### Table of density of states near the Fermi level, distance to the site's neighbours and change in volume per atom for iridium-doped crystals

This section reports calculated values of the density of states near the Fermi level, distance to the site's neighbours and change in volume per atom for 10 iridium-doped crystals. All calculations were carried out in VASP at the PBE level.

<table>
<tr><th>crystal</th><th>crystal structure</th><th>defect</th><th>DOS within 0.4 eV of the Fermi level (states/eV per atom)</th><th>mean distance to neighbours (Å)</th><th>change in volume (%)</th></tr>
<tr><td>AlCu</td><td>R-3m</td><td>Ir-doped, cell of 32 atoms</td><td>0.3</td><td>2.6748</td><td>-1.175</td></tr>
<tr><td>PdSe2</td><td>Pa-3</td><td>Ir-doped, cell of 24 atoms</td><td>0.6</td><td>2.5297</td><td>-0.903</td></tr>
<tr><td>Cu3Pt</td><td>Cu3Au type</td><td>Ir-doped, cell of 32 atoms</td><td>0.5</td><td>2.6219</td><td>-0.271</td></tr>
<tr><td>LiCrRu2</td><td>Heusler</td><td>Ir-doped, cell of 32 atoms</td><td>0.8</td><td>2.5354</td><td>0.137</td></tr>
<tr><td>AgOsS3</td><td>R3c</td><td>Ir-doped, cell of 30 atoms</td><td>0.7</td><td>2.4251</td><td>0.189</td></tr>
<tr><td>Al2NiAgRu</td><td>I4mm</td><td>Ir-doped, cell of 25 atoms</td><td>0.4</td><td>2.6959</td><td>0.192</td></tr>
<tr><td>HfNi2</td><td>cubic Laves</td><td>Ir-doped, cell of 24 atoms</td><td>0.8</td><td>2.5289</td><td>1.332</td></tr>
<tr><td>Al6Co5Ru</td><td>P4/mmm</td><td>Ir-doped, cell of 24 atoms</td><td>0.4</td><td>2.5482</td><td>1.664</td></tr>
<tr><td>CoSi</td><td>CsCl type</td><td>Ir-doped, cell of 32 atoms</td><td>0.7</td><td>2.5075</td><td>1.818</td></tr>
<tr><td>Ga3CoCu</td><td>P3m1</td><td>Ir-doped, cell of 30 atoms</td><td>0.3</td><td>2.6425</td><td>1.827</td></tr>
</table>

With a distance to the site's neighbours of 2.5297 Å, Ir-doped PdSe2 is nearly matched by Ir-doped LiCrRu2 (2.5354 Å) in this respect, yet the density of states near the Fermi level differs markedly, being 0.6 states/eV per atom for Ir-doped PdSe2 and 0.8 states/eV per atom for Ir-doped LiCrRu2. As a rule, though not without exceptions, a larger distance to the site's neighbours is accompanied by a lower density of states near the Fermi level.

The trend does not hold for all pairs. The distance to the site's neighbours of Ir-doped LiCrRu2 is larger than that of Ir-doped AgOsS3 (2.5354 Å against 2.4251 Å), but its density of states near the Fermi level is higher (0.8 states/eV per atom against 0.7 states/eV per atom). The comparison between Ir-doped Al2NiAgRu and Ir-doped Ga3CoCu yields an additional exception, since Ir-doped Al2NiAgRu combines the larger distance to the site's neighbours (2.6959 Å versus 2.6425 Å) with a density of states near the Fermi level that is higher than that of Ir-doped Ga3CoCu (0.4 states/eV per atom versus 0.3 states/eV per atom). For the rest of the table the mean density of states near the Fermi level is 0.6 states/eV per atom, whereas for the 3 crystals that contain copper it is 0.4 states/eV per atom.